# Calculated ionisation energy and effective electron mass of single layers

The table lists the ionisation energy and effective electron mass of 9 single layers, calculated with LDA in SIESTA. The geometries come from an earlier relaxation with r2SCAN+D3(BJ).

```
crystal,ionisation energy (eV),electron mass (mₑ)
PtSn2S6,6.525,0.7
CrGeTe3,5.194,0.7
ZrS2,6.510,0.5
W2Se3S,5.628,0.4
CuI,4.888,0.3
HfSeS,5.981,0.3
GaTeCl,6.696,0.3
In2TeSe,5.798,0.2
InTe,5.471,0.1
```

Knowing the ionisation energy of a crystal in this table says little about its effective electron mass.